## Computed band gaps of crystals of space group Cm that contain selenium

We calculated the band gaps of 9 crystals of space group Cm that contain selenium. The method was LAK, and the program was VASP. The results fill the table below. These calculations start from structures that were already relaxed with r2SCAN+D3(BJ). No calculation went into the mean atomic mass. The formula determines it.

| crystal | band gap (eV) | mean atomic mass (u) |
|---|---|---|
| Pt2Sn2SeS7 | 1.40 | 78 |
| WMo2Se3S3 | 1.12 | 79 |
| In2TeSe | 1.05 | 109 |
| Mo4Se5S3 | 1.05 | 73 |
| Mo4TeSe4S3 | 0.69 | 77 |
| Zr2HfSnSe8 | 0.59 | 93 |
| BiSbTe2Se | 0.56 | 133 |
| Sb4Te4SeS | 0.49 | 111 |
| Pt4TeSe4S3 | 0.00 | 110 |

The band gap ranges from 0.00 eV for Pt4TeSe4S3 up to 1.40 eV for Pt2Sn2SeS7. Sort the crystals by band gap, and the mean atomic mass mostly falls as you go. The tendency does not hold for Pt2Sn2SeS7 and Mo4Se5S3. With 1.40 eV against 1.05 eV, Pt2Sn2SeS7 has the larger band gap, but with 78 u against 73 u, its mean atomic mass is higher. On average, the band gap is 0.56 eV for the 5 crystals that contain tellurium, and 1.04 eV for the others.